### Calculated values of volume per atom and density for crystals of two elements

Calculations with PBE+D2 in JDFTx gave the volume per atom and density of 7 crystals of two elements, which are listed in the table. The mean atomic mass column followed directly from each formula and was not calculated.

```
crystal            volume per atom (Å³)  density (g/cm³)  mean atomic mass (u)
MgB2 (P6/mmm)                      9.37              2.7                 15.31
ZrC (rock salt)                   12.94              6.6                 51.62
InP (wurtzite)                    24.90              4.9                 72.90
SnS (Cmcm)                        23.74              5.3                 75.38
RbBr (rock salt)                  41.57              3.3                 82.69
HgS (zinc blende)                 24.97              7.7                116.33
HgS (rock salt)                   20.13              9.6                116.33
```

The mean atomic mass mostly rose with the density across the table. An exception appeared between ZrC and RbBr. The density was 6.6 g/cm³ for ZrC and 3.3 g/cm³ for RbBr, but the mean atomic mass was 51.62 u and 82.69 u, so the mean atomic mass of ZrC was lower.

Although its atoms were heavier on average, RbBr had the lower density of the two. This followed from its larger volume per atom (41.57 Å³ for RbBr, 12.94 Å³ for ZrC), since density is mean atomic mass over volume per atom. Across the table, the density ranged from 2.7 g/cm³ for MgB2 to 9.6 g/cm³ for HgS (rock salt). The 3 crystals that contain sulfur had a mean density of 7.5 g/cm³. The others had a mean of 4.4 g/cm³.